The table lists the mean nearest-neighbour distance and surface energy of 14 films that contain magnesium, calculated with PET-OMat-S+D3(BJ) in UPET.

| crystal | crystal structure | film | mean nearest-neighbour distance (Å) | surface energy (J/m²) |
|---|---|---|---|---|
| Mg5ZnO6(100) | C2/m | 4.5 Å | 2.076 | 2.7 |
| MgSiN2(100) | Pna2_1 | 13.3 Å | 1.789 | 2.3 |
| MgSb2O6(100) | P4_2/mnm | 9.5 Å | 1.980 | 1.5 |
| MgZnO2(11-20) | R3m | 8.1 Å | 1.930 | 1.5 |
| MgTi2O5(001) | Cmcm | 15.2 Å | 1.864 | 1.4 |
| LiMgP(10-10) | P-62m | 17.0 Å | 2.496 | 1.3 |
| MgSiO3(100) | C2/m | 20.7 Å | 1.779 | 1.3 |
| Mg3Se2S(10-10) | P-3m1 | 6.6 Å | 2.445 | 1.3 |
| LiMgN(101) | P4_2/mmc | 5.8 Å | 2.086 | 1.1 |
| MgZn4Se4S(11-20) | R3m | 6.0 Å | 2.391 | 0.6 |
| MgSe(11-20) | wurtzite | 4.2 Å | 2.516 | 0.5 |
| MgCd4TeS4(100) | I-4m2 | 8.6 Å | 2.506 | 0.5 |
| Mg3HgTe2S2(11-20) | P3m1 | 4.3 Å | 2.494 | 0.4 |
| MgCdTe2(11-20) | P3m1 | 9.1 Å | 2.765 | 0.4 |

A higher surface energy mostly goes with a smaller mean nearest-neighbour distance. The tendency does not hold for Mg5ZnO6(100) and MgSiO3(100): the surface energy of Mg5ZnO6(100) is higher (2.7 J/m² against 1.3 J/m²), but its mean nearest-neighbour distance, 2.076 Å, is larger than that of MgSiO3(100), 1.779 Å. For the 3 crystals that contain tellurium, the surface energy averages 0.4 J/m². The remaining crystals average 1.4 J/m².